Crystals of three elements: Fermi velocity and density of states near the Fermi level

In this section we compare 8 crystals of three elements. With revPBE in FLEUR, we calculate their Fermi velocity and density of states near the Fermi level, which the table lists. We first relax all structures with PBE and then carry out the calculations on them. We do not calculate the mean atomic mass. We take it from the formula of each crystal.

| crystal | structure | mean Fermi velocity (×10⁵ m/s) | DOS within 0.2 eV of the Fermi level (states/eV per atom) | mean atomic mass (u) |
|---|---|---|---|---|
| Hf2CN | R-3m | 8.87 | 0.23 | 95.75 |
| Al2CuRh | Heusler | 8.38 | 0.36 | 55.10 |
| ScInAg2 | Heusler | 6.07 | 0.41 | 93.88 |
| Zn2NiCu | P4/mmm | 6.76 | 0.41 | 63.25 |
| ZnCuO2 | P-6m2 | 2.85 | 0.53 | 40.23 |
| NiPtSi | half-Heusler | 6.44 | 0.64 | 93.95 |
| DyPtBi | half-Heusler | 0.29 | 5.34 | 188.85 |
| ErPtBi | half-Heusler | 0.40 | 5.90 | 190.44 |

As a rule, the table shows a lower Fermi velocity for crystals whose density of states near the Fermi level is higher. The trend breaks for NiPtSi and ScInAg2. Although the density of states near the Fermi level of NiPtSi is higher (0.64 states/eV per atom, compared with 0.41 states/eV per atom for ScInAg2), the Fermi velocity of NiPtSi is higher (6.44 ×10⁵ m/s, compared with 6.07 ×10⁵ m/s).